Lattice parameter a, formation energy, band gap and density across crystals of space group Im-3m that contain oxygen

For 11 crystals of space group Im-3m that contain oxygen I calculated the lattice parameter a, formation energy, band gap and density with r2SCAN, using the unnamed plane-wave code, and collected the results in the table below.

```
crystal      a (Å)  formation energy (eV/atom)  band gap (eV)  density (g/cm³)
BaCa3Ti4O12  7.777                      -3.381          2.276              4.5
WMo3O12      7.583                      -2.031          0.342              5.1
Ba3CaTi4O12  7.920                      -3.390          2.202              5.6
LaY3Al4O12   7.417                      -3.544          3.551              5.7
La3YAl4O12   7.522                      -3.590          3.851              6.3
W3MoO12      7.590                      -2.189          0.711              6.4
Li3W4O12     7.685                      -2.252          0.000              6.9
La3LuAl4O12  7.510                      -3.556          3.925              7.0
Na3W4O12     7.709                      -2.322          0.000              7.2
K3W4O12      7.783                      -2.343          0.000              7.4
LaLu3Al4O12  7.377                      -3.449          3.733              8.0
```

- There is a general tendency for the band gap to be smaller when the formation energy is higher, but it is a tendency, not a strict rule.
- Compare W3MoO12 with K3W4O12. Although W3MoO12 has the higher formation energy, -2.189 eV/atom against -2.343 eV/atom, its band gap of 0.711 eV is larger than that of K3W4O12, 0.000 eV.
- Averaged over the 5 crystals that contain tungsten, the band gap comes to 0.211 eV, compared with 3.256 eV for the remaining ones.